Calculated values of maximum gap near the Fermi level, distance to the site's neighbours and substitution energy for 12 point defects in crystals that contain bismuth follow. Method: r2SCAN. Program: unnamed code.

```
crystal,crystal structure,defect,max. gap near the Fermi level (eV),mean distance to neighbours (Å),substitution energy (eV)
Bi2SeO2,I4/mmm,"S-doped, cell of 25 atoms",0.923,3.532,0.037
BiSbTeSe2,–,"I-doped, sheet, cell of 35 atoms",1.060,3.396,0.085
Sr2Ca2BiSbO,I4mm,"P-doped, cell of 35 atoms",1.189,3.260,-0.318
Bi2S3,–,"Sb-doped, sheet, cell of 30 atoms",0.886,3.109,1.754
Ca2NbBiO6,Amm2,"Pb-doped, cell of 40 atoms",3.447,2.584,4.110
BiFeO3,R3c,"Ag-doped, cell of 30 atoms",0.566,2.529,3.666
Bi2TeO2,I4/mmm,"Pb-doped, cell of 25 atoms",0.297,2.512,-0.193
Ti4Bi2O11,C2/m,"S-doped, cell of 34 atoms",2.525,2.354,4.184
BiPO5,Cc,"Ge-doped, cell of 42 atoms",1.690,2.295,1.749
AlGaBi2O6,R3,"Ti-doped, cell of 40 atoms",2.156,2.163,-3.187
SrBi2O6,P-31m,"P-doped, cell of 27 atoms",0.596,2.151,1.942
BaBiO3,R-3,"Ge-doped, cell of 30 atoms",0.907,1.943,-1.404
```

The maximum gap near the Fermi level ranges from 0.297 eV for Pb-doped Bi2TeO2 to 3.447 eV for Pb-doped Ca2NbBiO6. The maximum gap near the Fermi level and the substitution energy show no clear relation in this table.

The defects are neutral, and their energies refer to atoms exchanged with the pure elements.